### Computed change in volume per atom, density of states near the Fermi level and distance to the site's neighbours across point defects in crystals that contain carbon

For 16 point defects in crystals that contain carbon, the change in volume per atom, density of states near the Fermi level and distance to the site's neighbours were calculated with r2SCAN using VASP 6.6.1, and the table gives the results.

| crystal | crystal structure | defect | change in volume (%) | DOS within 0.4 eV of the Fermi level (states/eV per atom) | mean distance to neighbours (Å) |
|---|---|---|---|---|---|
| Zr2Ti2CN3 | R-3m | H-doped, cell of 32 atoms | 0.0 | 0.322 | 2.2835 |
| NbGeC2 | P3m1 | 25% Ta | -0.1 | 0.291 | 2.0644 |
| HfTaNb2C4 | Cmmm | 25% O | 0.3 | 0.269 | 2.3581 |
| VC | rock salt | Sc-doped, cell of 32 atoms | 2.0 | 0.528 | 2.1584 |
| Ta4CN2 | I4/mmm | 25% O | 0.4 | 0.362 | 2.2725 |
| Hf4TiC5 | R-3m | 20% B | 2.3 | 0.173 | 2.3607 |
| Hf2NbVC4 | Pmmm | 25% N | -1.4 | 0.462 | 2.2208 |
| ZrHfCN | R3m | 14.3% O | 0.1 | 0.230 | 2.3707 |
| Si3C | P-4m2 | 3.33% Sb | 1.6 | 0.079 | 2.4658 |
| Hf2Ta3C5 | I4/mmm | 10% O | 0.0 | 0.306 | 2.2982 |
| Hf4CN | Cmmm | 12.5% V | -4.0 | 0.423 | 2.1080 |
| ZrTa7C8 | P2/m | 12.5% N | -0.5 | 0.287 | 2.2905 |
| Si2Ge3C | Cm | Bi-doped, cell of 36 atoms | 2.3 | 0.108 | 2.3133 |
| TiTa7Al2C6 | P3m1 | 16.7% N | -0.4 | 0.346 | 2.2003 |
| GaMo2C | P6_3/mmc | 25% W | 0.0 | 0.542 | 2.1171 |
| TiTa2MoC2 | P3m1 | Mn-doped, cell of 24 atoms | -0.8 | 0.402 | 2.1146 |

Crystals with a larger distance to the site's neighbours mostly have a lower density of states near the Fermi level. Hf2NbVC4 with 25% N and NbGeC2 with 25% Ta run against this tendency: Hf2NbVC4 with 25% N has the larger distance to the site's neighbours (2.2208 Å against 2.0644 Å), yet its density of states near the Fermi level is higher, 0.462 states/eV per atom against 0.291 states/eV per atom. Hf2Ta3C5 with 10% O and Bi-doped Si2Ge3C match closely in distance to the site's neighbours (2.2982 Å, 2.3133 Å) yet not in density of states near the Fermi level (0.306 states/eV per atom, 0.108 states/eV per atom).